This table covers 10 crystals of space group R-3. The columns give band gap, net spin moment per atom and maximum atomic orbital moment, calculated with PBEsol+SOC using VASP. The geometries used here were relaxed with PBEsol first. No calculation was needed for the mean atomic mass. The formula gives it.

| crystal | band gap (eV) | net moment per atom (μB) | mean atomic mass (u) | max. orbital moment of an atom (μB) |
|---|---|---|---|---|
| Ti3VS6 | 0.00 | 0.18 | 38.7 | 0.032 |
| MnNiF6 | 0.87 | 0.62 | 28.5 | 0.158 |
| La2MnCdO6 | 1.82 | 0.30 | 54.1 | 0.027 |
| Ba2SrRuO6 | 0.00 | 0.20 | 55.9 | 0.083 |
| Ti3MnS6 | 0.00 | 0.29 | 39.1 | 0.016 |
| CaLa2MnO6 | 1.79 | 0.30 | 46.9 | 0.023 |
| Ba2SrRuS6 | 0.00 | 0.27 | 65.6 | 0.009 |
| La2MnNiO6 | 0.42 | 0.50 | 48.7 | 0.124 |
| Ba2SrRuSe6 | 0.00 | 0.20 | 93.7 | 0.061 |
| La2MgMnO6 | 1.67 | 0.30 | 45.3 | 0.020 |

Averaged over the 4 crystals that contain lanthanum, the band gap is 1.43 eV. The remaining crystals give 0.14 eV. Crystals with a larger band gap mostly have a larger net spin moment per atom as well. La2MnCdO6 and MnNiF6 go against the tendency. The band gap is larger for La2MnCdO6, at 1.82 eV against 0.87 eV. Its net spin moment per atom is still smaller, at 0.30 μB against 0.62 μB. A further exception is CaLa2MnO6 compared with La2MnNiO6. The band gap of CaLa2MnO6 is larger: 1.79 eV versus 0.42 eV. Its net spin moment per atom is still smaller: 0.30 μB versus 0.50 μB.